# Crystals that contain oxygen: formation energy and band gap

The table lists formation energy and band gap for 12 crystals that contain oxygen, calculated with PBE+D3(BJ) in VASP 6.6.1. Unlike the other values, the mean atomic mass is not computed. It is derived from the formula.

```
crystal            formation energy (eV/atom)  band gap (eV)  mean atomic mass (u)
LiNO3 (R3m)                             -0.94           2.47                    14
MgBe3O4 (I-42m)                         -2.68           5.88                    14
SiCO4 (Cmmm)                            -0.96           2.01                    17
SiO2 (P6_222)                           -2.82           5.61                    20
S3O4 (Pmmm)                             -0.03           0.00                    23
SiGe3C2O4 (C2)                          -0.93           1.71                    33
MoO3 (Ama2)                             -1.92           2.18                    36
NaAlSeO (Pmm2)                          -1.25           0.00                    36
GaCuO2 (Cmmm)                           -1.10           0.00                    41
HgO (zinc blende)                       -0.20           0.00                   108
Au2Hg6SO3 (Pmm2)                        -0.03           0.00                   140
Au2Hg6S3O (Pmm2)                        -0.01           0.00                   142
```

The highest formation energy belongs to Au2Hg6S3O, at -0.01 eV/atom. The lowest belongs to SiO2, at -2.82 eV/atom. As a tendency, formation energy is lower in crystals whose band gap is larger.

SiGe3C2O4 and NaAlSeO depart from this. The band gap of SiGe3C2O4 is larger (1.71 eV against 0.00 eV), but its formation energy is higher (-0.93 eV/atom against -1.25 eV/atom). Compared with GaCuO2, LiNO3 too has the larger band gap (2.47 eV against 0.00 eV) but a formation energy that is higher (-0.94 eV/atom against -1.10 eV/atom). Crystals that contain sulfur (3 of them) average -0.02 eV/atom in formation energy. The remaining crystals average -1.42 eV/atom. PBE+D3(BJ) usually gives band gaps below measured values.